Crystals of two elements compared by density and volume per atom

In this section we look at 8 crystals of two elements, whose density and volume per atom were calculated with AM05 in VASP 6.6.1 and are given in the table below. The mean atomic mass in the table is not a result of the calculations but follows directly from the formula.

| crystal | density (g/cm³) | volume per atom (Å³) | mean atomic mass (u) |
|---|---|---|---|
| ScGa3 (Cu3Au type) | 6.40 | 16.5 | 63.53 |
| InPd (rock salt) | 9.36 | 19.6 | 110.62 |
| RhO2 (fluorite) | 7.88 | 9.5 | 44.97 |
| PbSe (rock salt) | 8.29 | 28.7 | 143.09 |
| MoTe2 (P6_3/mmc) | 7.64 | 25.4 | 117.05 |
| FeO (rock salt) | 6.23 | 9.6 | 35.92 |
| PbF2 (fluorite) | 7.81 | 17.4 | 81.73 |
| CoO (WC type) | 6.98 | 8.9 | 37.47 |

The volume per atom is largest for PbSe, where it reaches 28.7 Å³, and smallest for CoO, where it comes to 8.9 Å³. On the whole, crystals with a larger volume per atom also tend to have a higher mean atomic mass, although the trend is not without exceptions. Looking closely, FeO and RhO2 do not fit the pattern. The volume per atom is 9.6 Å³ for FeO and 9.5 Å³ for RhO2, while the mean atomic mass is 35.92 u for FeO and 44.97 u for RhO2, so the mean atomic mass of FeO is lower. For the 3 crystals that contain oxygen, the mean volume per atom is 9.3 Å³, and for all the others it is 21.5 Å³.